For 11 crystals of space group Pm that contain phosphorus, the table gives the volume per atom and density as calculated with PET-OMat-S in UPET.

| crystal | volume per atom (Å³) | density (g/cm³) |
|---|---|---|
| Al5GaSb5P | 28.42 | 4.11 |
| GaIn3As3P | 27.31 | 5.09 |
| AlInAsP | 24.82 | 4.14 |
| AlGaIn2P4 | 23.48 | 3.98 |
| Ga5In3P8 | 22.84 | 4.27 |
| Si3Ge3P8 | 21.92 | 2.98 |
| Al3Ga2InP6 | 21.69 | 3.32 |
| ScGa2BP4 | 19.53 | 3.39 |
| Al2InBP4 | 19.50 | 3.23 |
| Al4Ga4P3N5 | 14.35 | 3.98 |
| Na6Mn2AsPC2O14 | 12.83 | 3.00 |

The volume per atom is largest for Al5GaSb5P (28.42 Å³) and smallest for Na6Mn2AsPC2O14 (12.83 Å³). The crystals with a higher density mostly also have a larger volume per atom. Compared with Si3Ge3P8, Al4Ga4P3N5 has the higher density (3.98 g/cm³ against 2.98 g/cm³), yet its volume per atom is smaller, at 14.35 Å³ against 21.92 Å³. Ga5In3P8 and Al5GaSb5P also run counter to the trend, with density values of 4.27 g/cm³ and 4.11 g/cm³ but volume per atom values of 22.84 Å³ and 28.42 Å³, respectively, i.e., a higher density but a smaller volume per atom for Ga5In3P8. The density follows as mean atomic mass over volume per atom, where mass in u divided by volume in Å³, times 1.6605, yields g/cm³. Si3Ge3P8 and Na6Mn2AsPC2O14 have nearly the same density (2.98 g/cm³ and 3.00 g/cm³) but clearly different values of volume per atom (21.92 Å³ and 12.83 Å³).